This table holds calculated mean nearest-neighbour distance, formation energy and effective electron mass for 14 crystals that contain bismuth. The calculations used PBE+D3(BJ) as implemented in VASP.

<table>
<tr><th>crystal</th><th>structure</th><th>mean nearest-neighbour distance (Å)</th><th>formation energy (eV/atom)</th><th>electron mass (mₑ)</th></tr>
<tr><td>BiI</td><td>C2/m</td><td>3.09</td><td>-0.499</td><td>0.15</td></tr>
<tr><td>Bi2Sb2Te4SeS</td><td>Cm</td><td>2.95</td><td>-0.228</td><td>0.16</td></tr>
<tr><td>BiTeCl</td><td>P6_3mc</td><td>2.99</td><td>-0.631</td><td>0.20</td></tr>
<tr><td>ScBi2SbSe6</td><td>R3m</td><td>2.81</td><td>-0.672</td><td>0.20</td></tr>
<tr><td>BiSbTeS2</td><td>P2/m</td><td>2.78</td><td>-0.271</td><td>0.21</td></tr>
<tr><td>Ba3Na3BiP2</td><td>P-6</td><td>3.16</td><td>-0.784</td><td>0.22</td></tr>
<tr><td>InBi2SbS6</td><td>R3m</td><td>2.70</td><td>-0.477</td><td>0.23</td></tr>
<tr><td>BiSbSe2I2</td><td>P2_1/m</td><td>2.87</td><td>-0.526</td><td>0.28</td></tr>
<tr><td>CuBiSbCl</td><td>P3m1</td><td>2.56</td><td>-0.124</td><td>0.31</td></tr>
<tr><td>Ca4BiI5</td><td>I4/mmm</td><td>3.11</td><td>-1.595</td><td>0.40</td></tr>
<tr><td>Sc2Bi2Te3S3</td><td>Cm</td><td>2.72</td><td>-0.916</td><td>0.50</td></tr>
<tr><td>AlGaBi2O6</td><td>R3</td><td>2.01</td><td>-1.897</td><td>0.52</td></tr>
<tr><td>Bi2IClO2</td><td>Pmn2_1</td><td>2.48</td><td>-1.170</td><td>0.55</td></tr>
<tr><td>LiBiH4O4</td><td>P2/m</td><td>1.23</td><td>-1.206</td><td>0.71</td></tr>
</table>

A larger effective electron mass mostly goes with a smaller mean nearest-neighbour distance in this table. Ca4BiI5 runs against this: its effective electron mass is larger than that of ScBi2SbSe6 (0.40 mₑ against 0.20 mₑ), yet its mean nearest-neighbour distance is larger (3.11 Å against 2.81 Å). Ba3Na3BiP2 has the largest mean nearest-neighbour distance in the table (3.16 Å), and LiBiH4O4 has the smallest mean nearest-neighbour distance (1.23 Å). Not all crystals here are known to be makeable. Some exist only as calculated structures.